### Table of work function and surface energy for films that contain silicon

We now look at 10 films that contain silicon. Their work function and surface energy, as given below, come from LDA calculations carried out in VASP.

```
crystal         crystal structure    film  work function (eV)  surface energy (J/m²)
PtSi(010)                    Pnma   9.0 Å                 5.2                   1.79
TiCoNiSi6(100)               I4mm   3.6 Å                 4.9                   1.67
NiSi2(111)               fluorite   6.2 Å                 4.7                   1.32
TiSi2(001)                   Cmcm   7.1 Å                 4.7                   1.97
NiPdSiGe(010)              Pmc2_1  17.7 Å                 4.6                   1.92
WMoSi4(100)                  C2/m  15.6 Å                 4.6                   2.76
MoSi2(001)                 I4/mmm  11.7 Å                 4.6                   2.67
Si2Sn(110)               I4_1/amd   7.0 Å                 4.5                   1.11
VSi2(001)                    Fddd   6.2 Å                 4.4                   2.39
LaNiSi(110)                I4_1md   5.8 Å                 3.5                   1.40
```

The surface energy does not follow the work function in any clear way across this table. The largest work function in the table belongs to PtSi(010) (5.2 eV). The smallest work function belongs to LaNiSi(110) (3.5 eV).